Crystals that contain silver and their maximum zone-centre phonon frequency without LO shift, mean nearest-neighbour distance and static permittivity

For 13 crystals that contain silver, the maximum zone-centre phonon frequency without LO shift, mean nearest-neighbour distance and static permittivity were calculated with PBE. The program used was VASP. The table below shows the results.

| crystal | structure | max. phonon at Γ, no LO shift (cm⁻¹) | mean nearest-neighbour distance (Å) | static relative permittivity |
|---|---|---|---|---|
| Ag4Br3Cl | Pm-3m | 125.8 | 2.89 | 21 |
| LiAgF2 | P6_3/mmc | 532.6 | 2.18 | 16 |
| Li2AgF3 | P6_3/mcm | 488.7 | 2.13 | 15 |
| Cs2AgBiCl6 | Fm-3m | 255.7 | 2.96 | 15 |
| LaAgO2 | P6_3/mmc | 595.3 | 2.15 | 12 |
| Cs2YAgCl6 | Fm-3m | 275.5 | 2.89 | 12 |
| Cs2ScAgCl6 | Fm-3m | 276.9 | 2.79 | 12 |
| GaAgO2 | P6_3/mmc | 651.5 | 2.05 | 11 |
| YAgO2 | P6_3/mmc | 621.4 | 2.13 | 11 |
| NaAgBrCl | R3m | 155.8 | 2.85 | 11 |
| NaAgCl2 | R-3m | 175.2 | 2.82 | 10 |
| AlAgS2 | I-42d | 419.6 | 2.35 | 8 |
| LiAg3Cl4 | P-43m | 301.8 | 2.49 | 7 |

Crystals with a larger mean nearest-neighbour distance mostly have a lower maximum zone-centre phonon frequency without LO shift. This is a tendency, not a strict rule. Compare Cs2AgBiCl6 and NaAgBrCl. Cs2AgBiCl6 has the larger mean nearest-neighbour distance, 2.96 Å against 2.85 Å. Its maximum zone-centre phonon frequency without LO shift, however, is higher: 255.7 cm⁻¹ against 155.8 cm⁻¹. The highest maximum zone-centre phonon frequency without LO shift in the table belongs to GaAgO2 (651.5 cm⁻¹), and the lowest to Ag4Br3Cl (125.8 cm⁻¹).